Listed here are 12 crystals of space group P3m1 together with their minimum direct gaps. The calculations used r2SCAN as implemented in the unnamed code. The crystal structures were relaxed beforehand with rVV10. The mean atomic mass follows directly from each formula and is not a result of the calculations.

```
crystal      mean atomic mass (u)  minimum direct gap (eV)
W2SeS3                       90.5                     1.36
AlBN2                        16.5                     2.34
WMo3Te3Se5                  104.1                     0.25
Sc3GeSbS7                    46.1                     1.33
In3GeSbS7                    63.6                     1.01
Ge2BiSbTe5                  123.8                     0.55
ScGeSnSbSe5                  83.7                     0.81
YGe2SbTe5                   110.4                     0.57
Mo2Te3Se                    108.9                     0.47
GeBi3SbS7                    87.1                     0.79
InGe2SbTe5                  113.3                     0.70
WMoSe3S                      91.5                     0.88
```

The largest minimum direct gap in the table belongs to AlBN2, at 2.34 eV, and the smallest to WMo3Te3Se5, at 0.25 eV. Crystals with a larger minimum direct gap mostly have a lower mean atomic mass. InGe2SbTe5 and WMo3Te3Se5 go against this: InGe2SbTe5 has the larger minimum direct gap of the two (0.70 eV against 0.25 eV), yet its mean atomic mass is higher, 113.3 u against 104.1 u. The 5 crystals that contain tellurium have a mean minimum direct gap of 0.51 eV, the others one of 1.22 eV.